# Calculated density and band gap for crystals of three elements

For 9 crystals of three elements, the density and band gap were calculated with AM05 using Quantum ESPRESSO, and the results are collected in the table. The mean atomic mass was taken from the chemical formula and was not calculated.

| crystal | structure | density (g/cm³) | mean atomic mass (u) | band gap (eV) |
|---|---|---|---|---|
| Al4As3P | R3m | 3.4 | 45 | 1.331 |
| Al2InP3 | P3m1 | 3.3 | 44 | 1.251 |
| GeSnO4 | Cmmm | 6.5 | 43 | 0.832 |
| Mg2TiO4 | spinel | 3.6 | 23 | 4.558 |
| Ca2PI | P3m1 | 3.1 | 60 | 1.996 |
| BaClF | half-Heusler | 4.0 | 64 | 6.021 |
| CaAs2C | R-3m | 2.8 | 50 | 0.597 |
| Hf3CuN4 | Pm-3m | 12.4 | 82 | 0.000 |
| LaScO3 | P3m1 | 5.6 | 46 | 3.570 |

In this set, the band gap was largest for BaClF, with 6.021 eV, and smallest for Hf3CuN4, with 0.000 eV. In this table, the band gap and the mean atomic mass showed no clear relation.